Calculated maximum atomic spin moment and gap between filled and empty levels for point defects in crystals that contain silicon

Recorded below are the maximum atomic spin moment and gap between filled and empty levels of 11 point defects in crystals that contain silicon. Every value was calculated with PBE+D3 using CP2K. The crystal structures had been relaxed beforehand with PBEsol.

| crystal | crystal structure | defect | max. spin moment of an atom (μB) | gap between filled and empty levels (eV) |
|---|---|---|---|---|
| SiO2 | P4_12_12 | Ga-doped, cell of 24 atoms | 0.16 | 0.000 |
| Si3Ge3N8 | Pm | Sb-doped, cell of 28 atoms | 0.45 | 0.000 |
| SiC | zinc blende | C interstitial, cell of 55 atoms | 0.00 | 0.000 |
| SiGeSnN4 | Cm | Ge vacancy (6-fold site), cell of 27 atoms | 0.66 | 0.000 |
| MgSiN2 | Pna2_1 | 25% Al | 0.18 | 0.000 |
| Si2GeO6 | C2 | Li interstitial, cell of 37 atoms | 0.78 | 0.116 |
| Si7Ge5N16 | P1 | Sb-doped, cell of 28 atoms | 0.47 | 0.284 |
| Si2N2O | Cmc2_1 | Si vacancy, cell of 29 atoms | 0.87 | 0.333 |
| Si3N4 | P6_3/m | far pair of C dopants, cell of 28 atoms | 0.85 | 0.450 |
| Si2SnO6 | C2 | Sb-doped, cell of 36 atoms | 0.50 | 0.749 |
| SnSiO4 | P2_1 | N-doped, cell of 24 atoms | 0.85 | 1.161 |

Averaged over the 3 crystals that contain tin, the gap between filled and empty levels is 0.637 eV, against 0.148 eV for the others. The gap between filled and empty levels and the maximum atomic spin moment broadly go together: crystals whose gap between filled and empty levels is larger mostly have a larger maximum atomic spin moment.

Sb-doped Si7Ge5N16 and the Ge vacancy in SiGeSnN4 do not fit the pattern. With 0.284 eV, Sb-doped Si7Ge5N16 has a larger gap between filled and empty levels than the Ge vacancy in SiGeSnN4 with 0.000 eV, yet the maximum atomic spin moment of Sb-doped Si7Ge5N16 (0.47 μB) is smaller than that of the Ge vacancy in SiGeSnN4 (0.66 μB). A further exception is Sb-doped Si2SnO6: its gap between filled and empty levels of 0.749 eV is larger than the 0.116 eV of the Li interstitial in Si2GeO6, yet its maximum atomic spin moment of 0.50 μB is smaller than the 0.78 μB of the Li interstitial in Si2GeO6.